The table covers 6 crystals that contain gold. Each row gives the effective electron mass and minimum direct gap as calculated with PBE in ABINIT.

\begin{tabular}{lrrr}
\hline
crystal & structure & electron mass (mₑ) & minimum direct gap (eV) \\
\hline
Au2PbS3 & Cc & 0.35 & 0.324 \\
K5AuSb2 & R-3m & 0.19 & 1.016 \\
AuSbS2 & C2/c & 0.55 & 1.504 \\
CsAu & CsCl type & 0.27 & 1.785 \\
RbAu & CsCl type & 0.27 & 1.850 \\
Na2YAuCl6 & Fm-3m & 0.39 & 2.334 \\
\hline
\end{tabular}

I could not find a consistent link between the effective electron mass and the minimum direct gap in these data. Of all entries, AuSbS2 has the largest effective electron mass (0.55 mₑ), while the effective electron mass of K5AuSb2 is smallest (0.19 mₑ).